This report covers 15 films with (11-20) faces. Their surface energy and mean nearest-neighbour distance were obtained from PET-MAD-S 1.6 calculations carried out with UPET 0.3.1.

| crystal | crystal structure | film | surface energy (J/m²) | mean nearest-neighbour distance (Å) |
|---|---|---|---|---|
| HgS(11-20) | wurtzite | 8.3 Å | 0.20 | 2.472 |
| Cd2TeSe(11-20) | P3m1 | 9.1 Å | 0.25 | 2.658 |
| InBAsP(11-20) | P3m1 | 7.4 Å | 0.37 | 2.110 |
| GaInSb2(11-20) | P3m1 | 9.1 Å | 0.42 | 2.688 |
| Sr2N(11-20) | R-3m | 3.9 Å | 0.45 | 2.352 |
| SnPbSeS(11-20) | R3m | 6.4 Å | 0.46 | 2.640 |
| Al3SbAs2(11-20) | P3m1 | 4.2 Å | 0.59 | 2.435 |
| CaAl2Ge2(11-20) | P-3m1 | 6.3 Å | 1.02 | 2.607 |
| AgAu(11-20) | WC type | 4.3 Å | 1.06 | 2.809 |
| ZnGeN2(11-20) | R3m | 8.1 Å | 1.39 | 1.841 |
| SiC2(11-20) | P-3m1 | 7.3 Å | 1.88 | 1.588 |
| ZrHf(11-20) | WC type | 7.9 Å | 1.97 | 3.074 |
| ZrC(11-20) | R3m | 9.9 Å | 2.42 | 2.202 |
| ScTaN2(11-20) | P6_3/mmc | 4.6 Å | 3.12 | 2.043 |
| Re(11-20) | hcp | 6.9 Å | 3.63 | 2.561 |

Among these crystals, HgS(11-20) has the lowest surface energy, 0.20 J/m², while Re(11-20) has the highest surface energy, 3.63 J/m². The surface energy does not follow the mean nearest-neighbour distance in any clear way across these crystals. A similar mean nearest-neighbour distance does not mean a similar surface energy. CaAl2Ge2(11-20) and Re(11-20) have 2.607 Å and 2.561 Å for the mean nearest-neighbour distance, but 1.02 J/m² and 3.63 J/m² for the surface energy.